### Results for sheets that contain selenium: electron affinity, interlayer binding energy and layer spacing

For 6 sheets that contain selenium, the electron affinity, interlayer binding energy and layer spacing were calculated with LDA. The calculations were performed with VASP 6.6.1, and the results are collected in the table.

```
crystal                      form  electron affinity (eV)  binding energy of the two layers (J/m²)  layer spacing (Å)
Sb2TeSe2  turned 180°, Se over Te                     4.8                                    0.277              9.594
MoSe2     turned 180°, Se over Mo                     4.2                                    0.222              6.369
ZrSeS     turned 180°, Se over Zr                     5.4                                    0.180              5.920
PtSe2        parallel, Se over Se                     4.7                                    0.094              6.200
WSe2         parallel, Se over Se                     3.9                                    0.080              7.163
GaSe      turned 180°, Se over Se                     4.0                                    0.066              8.546
```

The electron affinity ranges from 3.9 eV for WSe2 to 5.4 eV for ZrSeS. In general, a larger electron affinity is accompanied by a higher interlayer binding energy. An exception to this trend is ZrSeS: its electron affinity is larger than that of Sb2TeSe2 (5.4 eV vs 4.8 eV), yet its interlayer binding energy is lower (0.180 J/m² vs 0.277 J/m²).